**A table of density, mean nearest-neighbour distance and formation energy for crystals of space group I-4m2**

This table lists the density, mean nearest-neighbour distance and formation energy of 10 crystals of space group I-4m2. The values were calculated with PET-MAD-S 1.6 in UPET 0.3.1. The calculations did not produce the mean atomic mass. It was worked out from the formula.

```
crystal,mean atomic mass (u),density (g/cm³),mean nearest-neighbour distance (Å),formation energy (eV/atom)
Ga5AsP4,55,4.4,2.373,-0.500
RbZn2AsS,65,4.0,2.486,-0.663
LiTa2BiN4,79,11.3,2.186,-0.401
MgCd4Se5,87,5.1,2.630,-0.905
CsNaPdI2Br4,93,4.5,2.836,-1.080
Ge5Pb,95,6.1,2.533,0.116
BaAgRhAs2,100,7.3,2.729,-0.608
GeBiSbSe4,103,6.3,2.823,-0.173
Cd4HgSe5,105,6.0,2.659,-0.662
GePb,140,8.9,2.959,0.341
```

The table spans values of the mean nearest-neighbour distance from 2.186 Å to 2.959 Å. The top value is found for GePb. The bottom value is found for LiTa2BiN4. The mean nearest-neighbour distance and the mean atomic mass seem to rise together. There may be exceptions to this. One exception can be seen when CsNaPdI2Br4 is compared with Cd4HgSe5. CsNaPdI2Br4 has the larger mean nearest-neighbour distance, 2.836 Å against 2.659 Å. But its mean atomic mass is lower, 93 u against 105 u.